The table below lists the change in volume per atom and maximum gap near the Fermi level of 9 point defects in crystals that contain phosphorus, all calculated with PBEsol in VASP.

\begin{tabular}{lrrrr}
\hline
crystal & crystal structure & defect & change in volume (\%) & max. gap near the Fermi level (eV) \\
\hline
Ga4In2AsP5 & Cm & Hg-doped, cell of 24 atoms & -0.68 & 0.39 \\
InP & zinc blende & Cd-doped, cell of 32 atoms & -0.26 & 0.57 \\
Ga2InP3 & I-4m2 & Si-doped, cell of 30 atoms & -0.15 & 1.11 \\
ZnGaPS & R3m & As-doped, cell of 28 atoms & 0.83 & 1.70 \\
CsSbP2O8 & P-3 & 4.17\% N & 0.84 & 2.74 \\
Ga2AsP & R3m & Se-doped, cell of 28 atoms & 1.22 & 0.93 \\
PbPSe3 & P2\_1/c & I-doped, cell of 40 atoms & 1.59 & 0.85 \\
In2PO5 & P-1 & As-doped, cell of 32 atoms & 6.12 & 0.90 \\
Ga2In3P5 & I-4m2 & 20\% Te & 9.98 & 0.37 \\
\hline
\end{tabular}

The change in volume per atom and the maximum gap near the Fermi level show no clear relation to each other here. No crystal in the table has a maximum gap near the Fermi level above that of CsSbP2O8 with 4.17% N, which comes to 2.74 eV, and none falls below that of Ga2In3P5 with 20% Te, at 0.37 eV.